### Calculated net spin moments per atom for crystals of three elements

Here we compare 13 crystals of three elements. We calculate their net spin moments per atom with PBE, using GPAW 26.7.0. The column of mean atomic mass needs no calculation. We read it off the formula.

| crystal | net moment per atom (μB) | mean atomic mass (u) |
|---|---|---|
| VSiC2 (Pm) | 0.1 | 25.76 |
| V2MnO6 (C2/m) | 0.6 | 28.09 |
| CrCoO4 (Cmcm) | 0.5 | 29.15 |
| TiNiO3 (R-3) | 0.4 | 30.91 |
| CrGeO4 (Cmmm) | 0.3 | 31.44 |
| NiCuO2 (P4/mmm) | 0.0 | 38.56 |
| TiCo3C (Pm-3m) | 0.0 | 47.34 |
| TaFeO4 (C2/m) | 0.8 | 50.13 |
| Fe3CoNi2 (P4/mmm) | 1.8 | 57.31 |
| VCrSe2 (C2/m) | 0.0 | 65.22 |
| CrFeAs4 (P2/m) | 0.0 | 67.92 |
| FeCoPd (P3m1) | 1.6 | 73.73 |
| RbMnBr3 (P6_3/mmc) | 1.0 | 76.02 |

If we take the 4 crystals that contain iron, their net spin moment per atom averages 1.1 μB. The rest average 0.3 μB. Here the mean atomic mass gives no clear guide to the net spin moment per atom.